# Crystals that contain phosphorus: density and volume per atom

All values in the following table come from PBE calculations in VASP and give the density and volume per atom of 11 crystals that contain phosphorus.

| crystal | structure | density (g/cm³) | volume per atom (Å³) |
|---|---|---|---|
| CaLi3P | P6_3/mmc | 1.5 | 20.66 |
| SiP7 | P-43m | 2.5 | 20.30 |
| AlP5 | P4/mmm | 2.6 | 19.19 |
| AlGa2InB4P8 | P1 | 3.5 | 16.73 |
| GaP2 | Pa-3 | 4.0 | 18.20 |
| As3P2 | R-3c | 4.7 | 20.40 |
| NdTl2P3 | P-62m | 5.8 | 30.70 |
| CdP | WC type | 6.2 | 19.33 |
| LiNb3P | P4/mmm | 6.2 | 17.02 |
| In3P | I4/mmm | 6.3 | 24.56 |
| ReP2 | P4mm | 8.6 | 16.05 |

- NdTl2P3 shows the largest volume per atom in this set, 30.70 Å³, and ReP2 the smallest, 16.05 Å³.
- We could not find any clear connection between the density and the volume per atom in these crystals.
- We obtain density as mean atomic mass over volume per atom. Taking the mass in u and the volume in Å³, the result needs to be multiplied by 1.6605 to come out in g/cm³.